For 9 point defects in crystals that contain indium, the maximum atomic spin moment and substitution energy were calculated with PBEsol using Quantum ESPRESSO 7.5, and the results are collected in the table below.

```
crystal      crystal structure                      defect  max. spin moment of an atom (μB)  substitution energy (eV)
LiInAg2                Heusler  Mn-doped, cell of 32 atoms                             3.962                      1.40
CsRbIn2Te4                  C2  As-doped, cell of 32 atoms                             0.334                      1.63
AlGa2InO6                   R3  Pb-doped, cell of 40 atoms                             0.139                      2.70
Al3Ga3In2N8                 Pm  Mn-doped, cell of 32 atoms                             2.998                      3.28
Al2Ga3InN6                P3m1  Mn-doped, cell of 36 atoms                             3.003                      3.39
GaInO3                      Cm  Hg-doped, cell of 30 atoms                             0.213                      4.75
YAlIn2N4                    Pm  Cd-doped, cell of 32 atoms                             0.142                      5.05
Al2GaInO6                   R3  Pb-doped, cell of 40 atoms                             0.137                      6.99
ScIn3O6                     R3  Cd-doped, cell of 40 atoms                             0.114                      7.90
```

The substitution energy and the maximum atomic spin moment broadly move in opposite directions: entries whose substitution energy is higher mostly have a maximum atomic spin moment that is smaller. An exception is Mn-doped Al2Ga3InN6 compared with As-doped CsRbIn2Te4: although the substitution energy of Mn-doped Al2Ga3InN6 is higher (3.39 eV against 1.63 eV), its maximum atomic spin moment is larger (3.003 μB against 0.334 μB). The substitution energy ranges from 1.40 eV for Mn-doped LiInAg2 up to 7.90 eV for Cd-doped ScIn3O6. The defects considered carry no charge. Their energies assume that atoms are exchanged with the pure elements.